For 9 oxygen vacancies, the defect formation energy, density of states near the Fermi level and maximum shift of a host atom were calculated with PBEsol in VASP, and the results are collected in the table.

```
crystal   crystal structure                                               defect  defect formation energy (eV)  DOS within 0.4 eV of the Fermi level (states/eV per atom)  max. shift of a host atom (Å)
Ba2CuO3                Immm           O vacancy (next to 2 Cu), cell of 29 atoms                           2.2                                                        0.1                           0.15
MnInO3             P6_3/mmc            O vacancy (3-fold site), cell of 29 atoms                           3.9                                                        0.2                           0.10
CaPd3O4               Pm-3n                          O vacancy, cell of 31 atoms                           3.2                                                        0.3                           0.20
IrMoO5                 Amm2  O vacancy (next to 1 Ir and 2 Mo), cell of 27 atoms                           3.5                                                        0.3                           0.28
NbPbO3     cubic perovskite                          O vacancy, cell of 39 atoms                           4.4                                                        0.3                           0.30
NbIr2WO8               Cmmm  O vacancy (next to 2 Ir and 1 Nb), cell of 23 atoms                           3.7                                                        0.3                           0.15
TiIrO4                 Cmmm  O vacancy (next to 1 Ir and 2 Ti), cell of 23 atoms                           3.7                                                        0.4                           0.52
IrRuO4              P-42_1m  O vacancy (next to 1 Ir and 2 Ru), cell of 23 atoms                           3.9                                                        0.6                           0.12
Mn2SO                  R-3m                          O vacancy, cell of 27 atoms                           3.4                                                        0.6                           0.10
```

In this table, the defect formation energy and the maximum shift of a host atom show no clear relation to each other. Each defect is neutral, and its energy is given for exchange of atoms with the pure elements.